UPET was used with PET-OMAD-S to calculate the density and mean nearest-neighbour distance of the 8 crystals of space group Cmcm tabulated below. Unlike the other columns, the mean atomic mass comes straight from the composition and involves no calculation of the crystal.

\begin{tabular}{lrrr}
\hline
crystal & density (g/cm³) & mean atomic mass (u) & mean nearest-neighbour distance (Å) \\
\hline
RhRu3 & 12.644 & 102 & 2.6328 \\
Ta3N5 & 10.037 & 77 & 1.9948 \\
BaGe2Sn & 6.238 & 100 & 2.9093 \\
Al & 2.591 & 27 & 2.7532 \\
K2AuP & 4.671 & 77 & 2.8313 \\
InAg2 & 10.033 & 110 & 2.9043 \\
Al2Ni & 4.760 & 38 & 2.5243 \\
CdAgPO4 & 6.042 & 45 & 1.7595 \\
\hline
\end{tabular}

Of the crystals listed, Al has the lowest density (2.591 g/cm³) and RhRu3 the highest (12.644 g/cm³). Sorting the table by mean atomic mass shows that the density is mostly higher where the mean atomic mass is higher, though not in every case. The trend does not hold for BaGe2Sn and Ta3N5. Although BaGe2Sn has the higher mean atomic mass of the two (100 u versus 77 u), its density of 6.238 g/cm³ is lower than that of Ta3N5 (10.037 g/cm³). BaGe2Sn is less dense than Ta3N5 although its atoms are heavier, because they take up more room: 26.71 Å³ per atom against 12.67 Å³.